# Calculated elastic constant C44, Poisson's ratio and mean nearest-neighbour distance for crystals that contain nickel

For 12 crystals that contain nickel, elastic constant C44, Poisson's ratio and mean nearest-neighbour distance were calculated with MACE-MPA-0 in MACE 0.3.16 and are given in the table.

| crystal | structure | C44 (GPa) | Poisson's ratio | mean nearest-neighbour distance (Å) |
|---|---|---|---|---|
| Ni4PtGe | P-6m2 | 16.2 | 0.4177 | 2.430 |
| ThNi2 | cubic Laves | 24.9 | 0.4138 | 2.749 |
| MgNi2Ge | Heusler | 52.5 | 0.3810 | 2.567 |
| Ni2CuRu | R3m | 82.0 | 0.3091 | 2.517 |
| MnNi2Sn | Heusler | 93.7 | 0.3671 | 2.627 |
| Ti2MnAl2FeNi2 | P-4m2 | 99.6 | 0.2733 | 2.518 |
| Ni3Sn | Cu3Au type | 102.6 | 0.2936 | 2.632 |
| Ga2Ni6B | P-62m | 105.2 | 0.3206 | 2.255 |
| ZnNi3 | Cu3Au type | 108.1 | 0.3169 | 2.531 |
| Al3CoNiRu | P4mm | 111.5 | 0.2627 | 2.513 |
| Al2CoNi2 | I4/mmm | 117.5 | 0.3006 | 2.448 |
| Fe4Co3Ni | Im-3m | 140.9 | 0.3072 | 2.475 |

Of the crystals listed, Ni4PtGe had the highest Poisson's ratio, 0.4177, and Al3CoNiRu the lowest Poisson's ratio, 0.2627. Where the Poisson's ratio was higher, the elastic constant C44 was mostly lower. ZnNi3 and Ti2MnAl2FeNi2 did not fit the tendency. ZnNi3 had the higher Poisson's ratio, 0.3169 against 0.2733, and still the higher elastic constant C44, 108.1 GPa against 99.6 GPa. A mean Poisson's ratio of 0.2789 was found for the 3 crystals that contain aluminium, and of 0.3474 for the others. Ni2CuRu and Fe4Co3Ni had nearly the same Poisson's ratio (0.3091 and 0.3072) but clearly different elastic constant C44: 82.0 GPa against 140.9 GPa.